The values below were calculated, not measured. They cover elastic constant C33, volume per atom and elastic constant C11 for 15 crystals of four elements and were obtained with SevenNet-l3i5 in SevenNet. The mean atomic mass needed no calculation beyond the formula.

```
crystal	structure	C33 (GPa)	volume per atom (Å³)	C11 (GPa)	mean atomic mass (u)
Mg2MnZnO4	P4mm	194	10.2	237	29.12
KNaNb2O6	R3m	188	13.4	201	34.39
Sc4AlGeC2	P-6m2	156	17.2	173	37.93
CoNiMoSi6	I4mm	227	14.0	189	42.45
Y2ScGaN4	I4/mmm	245	13.1	310	43.56
TiMo3CN3	P3m1	661	10.2	452	48.72
Al4GaBi3O12	R3	243	10.9	291	49.83
EuAl9PdRh	P-6m2	74	18.8	130	50.34
Zn5Cd2SeS6	R3m	117	22.3	95	58.79
TaNbVC3	P3m1	453	10.7	520	60.14
HfIn2CdO6	P-6m2	115	14.3	193	61.65
Cs2CdCl2F2	I4/mmm	47	30.9	32	69.59
Ga2InAs2N	P3m1	150	21.1	68	69.69
GaInBAs3	P3m1	134	22.0	73	70.02
GaCdBiTe	R3m	58	35.0	53	129.68
```

The elastic constant C33 ranged from 47 GPa for Cs2CdCl2F2 to 661 GPa for TiMo3CN3. In most pairs of crystals, the one with the higher elastic constant C11 also had the higher elastic constant C33. Against this tendency, EuAl9PdRh had a higher elastic constant C11 than Ga2InAs2N (130 GPa and 68 GPa) but a lower elastic constant C33 (74 GPa and 150 GPa). Averaged over the 3 crystals that contain carbon, the elastic constant C33 was 423 GPa. For the rest it was 149 GPa.